**Data for crystals of space group P-43m: formation energy, mean nearest-neighbour distance and band gap**

The following table contains calculated values of the formation energy, mean nearest-neighbour distance and band gap for 16 crystals of space group P-43m. The calculations were carried out in VASP with LAK. The mean atomic mass is determined by the formula alone and does not come from the calculations.

| crystal | formation energy (eV/atom) | mean atomic mass (u) | mean nearest-neighbour distance (Å) | band gap (eV) |
|---|---|---|---|---|
| Zr3GeO8 | -3.35 | 39.52 | 1.981 | 4.47 |
| SiC7 | 0.43 | 14.02 | 1.637 | 3.36 |
| GeC7 | 0.77 | 19.59 | 1.664 | 2.96 |
| Li3VS4 | -1.32 | 25.00 | 2.271 | 2.32 |
| Si3C5 | 0.15 | 18.04 | 1.752 | 2.15 |
| Al4AsP3 | -0.71 | 34.47 | 2.398 | 2.06 |
| SnC7 | 1.41 | 25.35 | 1.728 | 1.83 |
| Ga4As3P | -0.50 | 66.83 | 2.449 | 1.35 |
| Al4Sb3As | -0.30 | 68.52 | 2.604 | 1.23 |
| In4As3P | -0.45 | 89.38 | 2.637 | 0.49 |
| TiInF4 | -2.87 | 39.78 | 1.991 | 0.00 |
| In4SbAs3 | -0.40 | 100.73 | 2.728 | 0.00 |
| In4As3N | -0.24 | 87.26 | 2.435 | 0.00 |
| Li8AlGa3Rh4 | -0.49 | 43.96 | 2.587 | 0.00 |
| Li8Al3GaRh4 | -0.49 | 38.61 | 2.582 | 0.00 |
| In4Sb3N | -0.06 | 104.82 | 2.529 | 0.00 |

Along SiC7 3.36 eV, GeC7 2.96 eV, SnC7 1.83 eV, where only one element moves down its group, each step is accompanied by a fall in the band gap. For most entries, a higher mean atomic mass is accompanied by a smaller band gap. Al4Sb3As and Li8Al3GaRh4 run against this tendency. Although Al4Sb3As has the higher mean atomic mass (68.52 u, compared with 38.61 u for Li8Al3GaRh4), its band gap of 1.23 eV is larger than the 0.00 eV of Li8Al3GaRh4. The mean atomic mass is nearly the same for Zr3GeO8 and TiInF4, at 39.52 u and 39.78 u. Their band gap, however, is 4.47 eV and 0.00 eV. The 5 crystals that contain indium have a mean band gap of 0.10 eV, the others one of 1.98 eV.